Values of maximum atomic spin moment, work function and density of states near the Fermi level were computed with PBEsol in VASP for 16 films that contain nickel. They are listed below.

| crystal | crystal structure | film | max. spin moment of an atom (μB) | work function (eV) | DOS within 0.2 eV of the Fermi level (states/eV per atom) |
|---|---|---|---|---|---|
| FeNi(100) | Pmmn | 3.8 Å | 2.9 | 4.35 | 1.1 |
| Mn2NiAuSb2(11-20) | R3m | 8.6 Å | 4.0 | 4.42 | 0.4 |
| MnCoNi2B2(110) | Fmm2 | 3.6 Å | 3.3 | 4.55 | 0.9 |
| FeCoNi2B2(110) | Fmm2 | 3.6 Å | 2.5 | 4.61 | 0.8 |
| FeNi3B2(110) | Fmm2 | 3.6 Å | 2.5 | 4.66 | 0.9 |
| NiCu(001) | C2/m | 12.7 Å | 0.3 | 4.67 | 1.2 |
| Mn3Ni3Sn2(0001) | – | 8 Å, Ni at the surface | 2.6 | 4.68 | 0.8 |
| CoNi4(001) | C2/m | 10.5 Å | 1.7 | 4.70 | 1.5 |
| Fe3NiRu(100) | – | 12 Å, Ru at the surface | 2.4 | 4.81 | 1.4 |
| NbNiGe2(101) | P4/nmm | 10.1 Å | 0.0 | 4.82 | 0.8 |
| Ni3CuPd2(100) | – | 13 Å, Cu at the surface | 0.8 | 4.95 | 1.4 |
| CoNi3(0001) | P6_3/mmc | 4.0 Å | 1.8 | 5.20 | 1.6 |
| Ni2Pd(001) | C2/c | 4.2 Å | 0.8 | 5.20 | 1.9 |
| NiAu(001) | C2/m | 12.9 Å | 0.5 | 5.28 | 1.2 |
| Ni3Pt(111) | Cu3Au type | 8.3 Å | 0.7 | 5.35 | 1.7 |
| Zn2NiO3(110) | – | 9 Å, Ni at the surface | 1.5 | 5.45 | 0.3 |

The work function is largest for Zn2NiO3(110) (5.45 eV) and smallest for FeNi(100) (4.35 eV). A larger maximum atomic spin moment usually goes together with a smaller work function in this table. One exception is CoNi3(0001). Its maximum atomic spin moment is larger than that of NiCu(001) (1.8 μB against 0.3 μB), but its work function, 5.20 eV, is larger than that of NiCu(001), 4.67 eV. Zn2NiO3(110) and NbNiGe2(101) also deviate from the trend: Zn2NiO3(110) has the larger maximum atomic spin moment (1.5 μB against 0.0 μB), but its work function is larger (5.45 eV against 4.82 eV). Averaged over the 3 crystals that contain manganese, the work function is 4.55 eV, compared with 4.93 eV for the remaining crystals.